## Crystals that contain copper: calculated densities of states near the Fermi level

We calculated the densities of states near the Fermi level of 12 crystals that contain copper with LDA in SIESTA 5.4.2, and the table collects the results. All structures were taken after a relaxation with PBE. The mean atomic mass was obtained from the chemical formula rather than from the calculations.

| crystal | structure | mean atomic mass (u) | DOS within 0.2 eV of the Fermi level (states/eV per atom) |
|---|---|---|---|
| Al4CuIr | I422 | 60.6 | 0.39 |
| BaCu | P6_3/mmc | 100.4 | 0.58 |
| AlCu4Si | P-6m2 | 51.5 | 0.27 |
| CdCuSn2O4 | Imm2 | 59.7 | 0.36 |
| NiCuAgSn | F-43m | 87.2 | 0.42 |
| Li3Zn3Cu2 | P4mm | 43.0 | 0.31 |
| FeCuP | P-62m | 50.1 | 0.57 |
| CuAuSn2 | P-3m1 | 124.5 | 0.34 |
| Cu3Pt | Cu3Au type | 96.4 | 0.42 |
| Li4CuAgBi2 | R3m | 77.1 | 0.06 |
| In2CuAg5 | Pmm2 | 104.1 | 0.33 |
| CuPtSn2 | Pnnm | 124.0 | 0.39 |

In this table, the density of states near the Fermi level and the mean atomic mass show no clear relation. BaCu has the highest density of states near the Fermi level in the table, 0.58 states/eV per atom, and Li4CuAgBi2 the lowest, 0.06 states/eV per atom. The density of states near the Fermi level is 0.58 states/eV per atom for BaCu and 0.57 states/eV per atom for FeCuP, nearly the same. The mean atomic mass, however, is 100.4 u for BaCu and 50.1 u for FeCuP.